The table below gives the densities of 19 crystals that contain cobalt, calculated with r2SCAN in the unnamed plane-wave code. The mean atomic mass in the table follows from the chemical formula alone.

\begin{tabular}{lrrr}
\hline
crystal & structure & density (g/cm³) & mean atomic mass (u) \\
\hline
Ca2Co2O5 & P4/mmm & 4.56 & 31 \\
Al4CoNi & P4/mmm & 4.20 & 38 \\
Co3Ni2Si10 & R-3m & 5.04 & 38 \\
Al4GaCo5 & P4/mmm & 6.94 & 47 \\
TiAlCo2 & P4/mmm & 6.52 & 48 \\
La2MnCoO6 & R-3 & 6.98 & 49 \\
RbCoCl3 & P6\_3/mmc & 3.27 & 50 \\
Co3Ir2Si10 & C2/m & 6.88 & 56 \\
Al3CoRu2 & Cmmm & 7.46 & 57 \\
GaFe2Co & F-43m & 8.50 & 60 \\
Fe2Co3Ge & P-3m1 & 8.64 & 60 \\
Ga4Co6Ge3Sn & C2 & 8.61 & 69 \\
FeCoRuGe & F-43m & 9.56 & 72 \\
Ta2Co4Si3Ge & Amm2 & 9.85 & 75 \\
Co2PtIrSi4 & Pm & 9.79 & 77 \\
CoAs6Te2 & P-62m & 6.54 & 85 \\
CoRu2 & P-62m & 11.62 & 87 \\
Hf3CoNiSi3 & Cmc2\_1 & 10.20 & 92 \\
Hf2CoCu & P4/mmm & 12.47 & 120 \\
\hline
\end{tabular}

In most cases, a crystal whose mean atomic mass is higher also has a higher density. Compare CoAs6Te2 with Fe2Co3Ge: the mean atomic mass is 85 u for CoAs6Te2 and 60 u for Fe2Co3Ge, so CoAs6Te2 has the higher mean atomic mass. Its density, however, is lower, 6.54 g/cm³ against 8.64 g/cm³. Although the atoms of CoAs6Te2 are heavier than those of Fe2Co3Ge, CoAs6Te2 is less dense. Its volume per atom of 21.53 Å³, compared with 11.56 Å³, more than offsets the extra mass. Among these crystals, Hf2CoCu has the highest density (12.47 g/cm³) and RbCoCl3 the lowest (3.27 g/cm³).